We look at 6 point defects in crystals that contain chlorine. The table gives their gap between filled and empty levels, defect formation energy, outward shift of the neighbours and maximum shift of a host atom. The values were calculated in CP2K 2026.2 with LDA.

| crystal | crystal structure | defect | gap between filled and empty levels (eV) | defect formation energy (eV) | mean outward shift of neighbours (Å) | max. shift of a host atom (Å) |
|---|---|---|---|---|---|---|
| Cd2I3Cl | R-3m | Cl-on-I antisite, cell of 24 atoms | 1.835 | -0.425 | -0.04 | 0.127 |
| AgCl | rock salt | Ag vacancy, cell of 31 atoms | 0.000 | 0.057 | 0.07 | 0.065 |
| BiSCl | Pnma | S vacancy, cell of 23 atoms | 1.442 | 1.607 | -0.21 | 0.489 |
| CuBiSCl2 | Cmcm | Bi-on-S antisite, cell of 30 atoms | 0.000 | 2.131 | 0.33 | 0.795 |
| K3I2Cl | C2/m | Cl vacancy, +2.4% biaxial strain in the (11-20) plane, cell of 23 atoms | 0.000 | 4.724 | 0.11 | 0.203 |
| Ti2BrN2Cl | R3m | N-on-Cl antisite, cell of 24 atoms | 0.051 | 5.168 | 0.03 | 0.224 |

Crystals with a larger gap between filled and empty levels mostly have a smaller outward shift of the neighbours. Compare the Cl-on-I antisite in Cd2I3Cl and the S vacancy in BiSCl. The gap between filled and empty levels is larger for the Cl-on-I antisite in Cd2I3Cl, 1.835 eV against 1.442 eV. Still, the outward shift of the neighbours of the Cl-on-I antisite in Cd2I3Cl is larger, -0.04 Å against -0.21 Å.

We treat neutral defects only. Atoms are exchanged with the pure elements, and the energies are given on that basis.